## Band gaps across crystals that contain mercury

The table lists the band gaps of 18 crystals that contain mercury, calculated with PW91 in GPAW. The structures are relaxed with r2SCAN first and then used as they are. The formula alone sets the mean atomic mass, so this column is not a calculated result.

| crystal | structure | mean atomic mass (u) | band gap (eV) |
|---|---|---|---|
| Hg4TeSeS2 | Cm | 134.1 | 0.000 |
| HgSnTeSe | Pmm2 | 131.5 | 0.000 |
| Zn2Hg3Te5 | Imm2 | 137.1 | 0.000 |
| Cd5HgTe6 | C2/m | 127.4 | 0.000 |
| Zn2CdHg2Te5 | Imm2 | 128.2 | 0.166 |
| Cd3HgSe4 | Pc | 106.7 | 0.173 |
| ZnCdHgTe3 | Cm | 126.9 | 0.256 |
| CdHgS2 | Pmn2_1 | 94.3 | 0.295 |
| KHgCO3F | P-6m2 | 45.5 | 0.307 |
| ZnCd6HgSe8 | P1 | 98.3 | 0.399 |
| Hg2PbTe2Se | Imm2 | 157.1 | 0.417 |
| Zn2Cd2HgTe5 | Cm | 119.4 | 0.435 |
| Ga2HgS4 | Ama2 | 66.9 | 0.688 |
| ZnCdHgS3 | Cm | 79.1 | 0.691 |
| ZnBeHgTe3 | Cm | 109.6 | 0.935 |
| Ga2HgS4 | Aem2 | 66.9 | 1.087 |
| Ga2HgS4 | I-42m | 66.9 | 1.447 |
| Ga2HgS4 | I-4 | 66.9 | 1.693 |

The mean band gap is 1.229 eV over the 4 crystals that contain gallium and 0.291 eV over the others. The band gap and the mean atomic mass mostly move in opposite directions across the table. Compare ZnBeHgTe3 and KHgCO3F. The band gap of ZnBeHgTe3 is larger, 0.935 eV against 0.307 eV, yet its mean atomic mass of 109.6 u is higher than the 45.5 u of KHgCO3F. Hg2PbTe2Se also breaks the pattern. It has the larger band gap (0.417 eV against 0.000 eV for Cd5HgTe6), yet its mean atomic mass is higher (157.1 u against 127.4 u).